# The refractive index and volume per atom of crystals of space group P4_2/ncm as calculated

Calculations with PBE+D3(BJ) in VASP supply the refractive index and volume per atom of 6 crystals of space group P4_2/ncm, and the table collects the results.

```
crystal,long-wavelength refractive index,volume per atom (Å³)
LiH2N,1.740,6.961
NaH2N,1.718,9.209
KH2N,1.687,12.487
AuCl,2.320,24.610
AuBr,2.514,27.296
AuI,2.759,31.401
```

If we order the crystals by volume per atom, we see that those with a larger volume per atom mostly also have a higher refractive index, though not in every case. A counterexample is provided by KH2N, whose volume per atom of 12.487 Å³ is larger than the 6.961 Å³ of LiH2N, while its refractive index (1.687) is nevertheless lower than the 1.740 of LiH2N. If we separate out the 3 crystals that contain gold, their mean refractive index is 2.531, while the others average 1.715. The refractive index ranges from 1.687 for KH2N up to 2.759 for AuI, so these two crystals mark the lowest and the highest refractive index in the table.